## Results for point defects in crystals that contain oxygen, maximum gap near the Fermi level and maximum atomic spin moment

The table below gives the maximum gap near the Fermi level and maximum atomic spin moment of 16 point defects in crystals that contain oxygen, all calculated with vdW-DF-C09 in SIESTA 5.4.2. The structures used here were relaxed beforehand with PBEsol.

| crystal | crystal structure | defect | max. gap near the Fermi level (eV) | max. spin moment of an atom (μB) |
|---|---|---|---|---|
| MnMoO4 | P2/c | In-doped, cell of 24 atoms | 0.250 | 4.2 |
| MgZnCd2O4 | Pm | Cd vacancy (site 2 of 2), cell of 31 atoms | 0.786 | 0.3 |
| LiCoO2 | R-3m | Li vacancy, cell of 27 atoms | 0.844 | 0.1 |
| TiPbBi2O6 | R3 | Li interstitial, cell of 31 atoms | 0.857 | 0.3 |
| Mg2TiSiO6 | R3 | Bi-doped, cell of 40 atoms | 1.437 | 0.2 |
| ZrTi3O8 | Cm | Ti vacancy (site 2 of 3), cell of 35 atoms | 1.494 | 0.7 |
| AlIn3O6 | R3 | Al vacancy, cell of 39 atoms | 1.659 | 0.3 |
| Na2SeO3 | P321 | Se vacancy, cell of 35 atoms | 1.994 | 0.6 |
| Na2WO4 | spinel | W vacancy, cell of 55 atoms | 2.192 | 1.5 |
| CaH12I2O6 | P321 | Se-doped, cell of 42 atoms | 2.321 | 0.6 |
| Al2H2SO3 | – | Al vacancy (4-fold site), sheet, cell of 31 atoms | 2.590 | 0.3 |
| TiO2 | P3_121 | Cl-doped, cell of 27 atoms | 3.401 | 0.3 |
| Al3GaO6 | R3 | W-doped, cell of 40 atoms | 3.556 | 2.2 |
| LiAlO2 | R-3m | Ge-doped, +1% biaxial strain in the (0001) plane, cell of 52 atoms | 3.642 | 0.3 |
| Y2Si2O7 | C2/m | Al-doped, cell of 33 atoms | 4.745 | 0.4 |
| SiO2 | P4_12_12 | 12.5% B | 5.570 | 0.2 |

For this set, the maximum gap near the Fermi level and the maximum atomic spin moment appear unrelated. Split the table by whether the crystals contain silicon: the 3 that do average 3.917 eV in maximum gap near the Fermi level, the others 1.968 eV.